**Point defects in crystals that contain nitrogen: change in volume per atom, distance to the site's neighbours and density of states near the Fermi level**

The table lists change in volume per atom, distance to the site's neighbours and density of states near the Fermi level for 12 point defects in crystals that contain nitrogen. All values were calculated with PBEsol in VASP.

| crystal | crystal structure | defect | change in volume (%) | mean distance to neighbours (Å) | DOS within 0.4 eV of the Fermi level (states/eV per atom) |
|---|---|---|---|---|---|
| Hf2CN | R-3m | 25% Zr | 1.100 | 2.31 | 0.2 |
| Zr2TiN3 | P-3m1 | 12.5% Hf | −0.319 | 2.22 | 0.3 |
| HfTaN2 | Amm2 | 16.7% Zr | 0.320 | 2.25 | 0.3 |
| TiMoN2 | P-3m1 | Sn-doped, cell of 36 atoms | 1.797 | 2.21 | 0.4 |
| WMoN2 | Pmn2_1 | 12.5% O | 0.655 | 2.23 | 0.5 |
| Ti2CrCN2 | P-3m1 | B-doped, cell of 24 atoms | 1.035 | 2.16 | 0.4 |
| HfTiN2 | P4/mmm | 12.5% C | 0.902 | 2.15 | 0.4 |
| TaNb3CN3 | Pmm2 | 16.7% O | 0.264 | 2.25 | 0.2 |
| Na2BrN | P-6m2 | C-doped, cell of 32 atoms | 1.026 | 1.22 | 0.3 |
| ZrMoN2 | P-6m2 | 11.1% Hf | −0.181 | 2.26 | 0.5 |
| TaNbN | Cm | 16.7% S | 4.972 | 2.33 | 0.5 |
| Zr3HfN4 | C2/m | 12.5% C | 1.032 | 2.27 | 0.3 |

Of all crystals listed, TaNbN with 16.7% S has the largest change in volume per atom (4.972 %) and Zr2TiN3 with 12.5% Hf the smallest (−0.319 %). For these crystals, the change in volume per atom and the distance to the site's neighbours appear unrelated. C-doped Na2BrN and Zr3HfN4 with 12.5% C have nearly the same change in volume per atom, 1.026 % and 1.032 %. Their distances to the site's neighbours differ clearly: 1.22 Å against 2.27 Å.